Crystals of space group C2: band gap and effective electron mass

The table below holds 10 crystals of space group C2. Its columns give the band gap and effective electron mass. The values come from calculations with LDA in SIESTA. Before these calculations, all structures had been relaxed with r2SCAN. The mean atomic mass is not a calculated result. It follows directly from the formula. LDA tends to give band gaps below the measured values. Not every crystal in this list is known to be makeable. Calculations of this kind do not settle that. A few exist only on paper.

\begin{tabular}{lrrr}
\hline
crystal & band gap (eV) & mean atomic mass (u) & electron mass (mₑ) \\
\hline
GeC3O8 & 4.236 & 20 & 1.004 \\
YScSi2O7 & 4.549 & 27 & 1.753 \\
CdGe2SnO7 & 1.812 & 44 & 0.235 \\
ScGa2In3N6 & 0.940 & 51 & 0.136 \\
K2GePbO4 & 2.761 & 53 & 1.233 \\
Al3GaCd2Se8 & 1.728 & 72 & 0.159 \\
ScIn3Bi2N6 & 0.448 & 74 & 0.282 \\
AlGa3Cd2Se8 & 1.445 & 78 & 0.137 \\
ZnIn4CdSe8 & 0.864 & 91 & 0.100 \\
Al3InCu2Au2Te8 & 0.484 & 109 & 0.053 \\
\hline
\end{tabular}

YScSi2O7 has the largest effective electron mass here, 1.753 mₑ. Al3InCu2Au2Te8 has the smallest, 0.053 mₑ. Crystals with a larger effective electron mass mostly have a lower mean atomic mass. This is a tendency, not a strict rule. An exception appears with ScIn3Bi2N6 and ScGa2In3N6. Of the two, ScIn3Bi2N6 has the larger effective electron mass: 0.282 mₑ versus 0.136 mₑ. Its mean atomic mass, however, is higher: 74 u versus 51 u. We see the same break with K2GePbO4 and CdGe2SnO7. For K2GePbO4, the effective electron mass is 1.233 mₑ. For CdGe2SnO7, it is 0.235 mₑ. So K2GePbO4 has the larger effective electron mass of the two. Still, its mean atomic mass is higher: 53 u for K2GePbO4 and 44 u for CdGe2SnO7. The mean effective electron mass is 1.056 mₑ for the 4 crystals that contain oxygen. It is 0.144 mₑ for the others.